Below are the Fermi velocity, maximum zone-centre phonon frequency without LO shift, density and mean nearest-neighbour distance for 12 crystals that contain molybdenum. All values were calculated with LDA using VASP.

| crystal | structure | mean Fermi velocity (×10⁵ m/s) | max. phonon at Γ, no LO shift (cm⁻¹) | density (g/cm³) | mean nearest-neighbour distance (Å) |
|---|---|---|---|---|---|
| AlNi2Mo | Heusler | 3.339 | 314.7 | 8.19 | 2.51 |
| Cu2Mo | P6/mmm | 3.040 | 263.8 | 10.04 | 2.42 |
| TiMoSi2 | Pmm2 | 5.183 | 439.6 | 5.91 | 2.58 |
| MoP | WC type | 6.383 | 415.5 | 7.53 | 2.43 |
| AuMo | CsCl type | 3.542 | 114.6 | 15.19 | 2.75 |
| WMo2 | CdI2 type | 7.737 | 244.0 | 13.64 | 2.70 |
| MoC | rock salt | 6.042 | 411.2 | 8.92 | 2.16 |
| TaMoC2 | P-6m2 | 3.745 | 733.5 | 11.80 | 2.19 |
| AlOs2Mo | Heusler | 3.639 | 320.4 | 14.90 | 2.63 |
| Ru2WMo | P4/mmm | 5.376 | 220.7 | 14.09 | 2.71 |
| PtMo | P4/mmm | 4.609 | 193.2 | 16.44 | 2.68 |
| AlNiWMo | F-43m | 3.103 | 317.9 | 11.07 | 2.61 |

Comparing the Fermi velocity with the maximum zone-centre phonon frequency without LO shift does not reveal any clear pattern here. A mean Fermi velocity of 3.360 ×10⁵ m/s is found for the 3 crystals that contain aluminium, and one of 5.073 ×10⁵ m/s for the others. The Fermi velocity ranges from 3.040 ×10⁵ m/s for Cu2Mo to 7.737 ×10⁵ m/s for WMo2.